Calculations with PBEsol in Quantum ESPRESSO 7.5 gave the densities of 13 crystals that contain tantalum. The table shows the results. The column for mean atomic mass does not come from the calculations. It is taken from the formula.

```
crystal     structure  density (g/cm³)  mean atomic mass (u)
Ta3Mo5           Pmmm           13.227                 127.8
TiTaPb2O6      P4/mmm            9.676                  73.9
YTaSi2O8        I-4m2            5.748                  37.8
TaAl2B6          R-3m            6.357                  33.3
TiTaWN3         P-62c           11.963                  75.8
Ta2N3            Pnma           13.670                  80.8
TaNb4As5         C2/m            8.611                  92.7
TaNbCN          P-6m2           11.370                  75.0
HfTa3Al2C2       P3m1           11.396                  99.9
HfTi2TaSi4       Pmmm            7.736                  70.9
Ta5MoC3N3        P3m1           14.193                  89.9
Ba2TaFeO6       Fm-3m            7.666                  60.7
TaSbO5             P1            6.575                  54.7
```

The density and the mean atomic mass tend to rise together. A higher density usually goes with a higher mean atomic mass. An exception is TiTaWN3. Its density of 11.963 g/cm³ is higher than the 8.611 g/cm³ of TaNb4As5. Its mean atomic mass of 75.8 u is lower than the 92.7 u of TaNb4As5. More room per atom explains why TaNb4As5 is less dense than TiTaWN3. The volume per atom is 17.9 Å³ for TaNb4As5 and 10.5 Å³ for TiTaWN3. This outweighs the heavier atoms of TaNb4As5. Of all crystals here, Ta5MoC3N3 has the highest density, with 14.193 g/cm³. At the other end is YTaSi2O8, with 5.748 g/cm³. Among these crystals, 4 contain nitrogen. Their mean density is 12.799 g/cm³. For the rest it is 8.555 g/cm³.